**Data set on crystals of four elements, with density, formation energy and mean nearest-neighbour distance**

WC calculations in SIESTA gave the density, formation energy and mean nearest-neighbour distance listed here for 12 crystals of four elements.

```
crystal     structure  density (g/cm³)  formation energy (eV/atom)  mean nearest-neighbour distance (Å)
Sr2MgB2O6        C2/m            4.247                       -2.96                                1.669
TiFe2BiO6          R3            6.654                       -1.76                                1.985
Ba2LaPO6        Fm-3m            6.527                       -2.93                                2.046
KLaHf2O6         Amm2            7.659                       -3.47                                2.191
ZrHf4TiN6        C2/m           11.522                       -2.14                                2.216
Ba4ZrSnO8        C2/m            6.361                       -3.02                                2.239
Zr2HfNbS8        C222            4.607                       -1.41                                2.481
Mg3SbAsP4       P-43m            2.996                       -0.10                                2.569
Cu2HgSiTe4      I-42m            6.419                       -0.01                                2.602
BaCa2PbO       P4/mmm            5.639                       -1.58                                2.717
Cs2CuAsBr6     P4/mmm            4.889                       -1.22                                2.850
Hg2PbTeSe2       Immm            9.374                       -0.29                                2.864
```

Of the crystals listed, Cu2HgSiTe4 had the highest formation energy, -0.01 eV/atom, and KLaHf2O6 the lowest formation energy, -3.47 eV/atom. In most pairs of crystals, the one with the higher formation energy also had the larger mean nearest-neighbour distance. TiFe2BiO6 and Ba4ZrSnO8 did not fit the tendency. TiFe2BiO6 had the higher formation energy, -1.76 eV/atom against -3.02 eV/atom, and still the smaller mean nearest-neighbour distance, 1.985 Å against 2.239 Å. A mean formation energy of -2.62 eV/atom was found for the 6 crystals that contain oxygen, and of -0.86 eV/atom for the others.